Results for crystals of space group Fd-3m that contain copper: lattice parameter a and density

Listed below are 6 crystals of space group Fd-3m that contain copper together with their lattice parameter a and density, as calculated with PET-OMat-S using UPET 0.3.1. The mean atomic mass requires no calculation, since it is determined by the formula alone.

| crystal | a (Å) | density (g/cm³) | mean atomic mass (u) |
|---|---|---|---|
| CdCu | 6.41 | 8.9 | 87.98 |
| ZnCu | 5.92 | 8.3 | 64.46 |
| Cu | 6.70 | 8.4 | 63.55 |
| CoCu | 7.12 | 9.0 | 61.24 |
| Cu3O4 | 8.32 | 5.9 | 36.38 |
| CuO2 | 8.21 | 4.6 | 31.85 |

With 8.32 Å, the lattice parameter a of Cu3O4 is the largest in the table. That of ZnCu, 5.92 Å, is the smallest. Crystals with a higher mean atomic mass tend to have a smaller lattice parameter a. CdCu and ZnCu run against this tendency. CdCu has the higher mean atomic mass of the two (87.98 u and 64.46 u), while its lattice parameter a is larger (6.41 Å and 5.92 Å).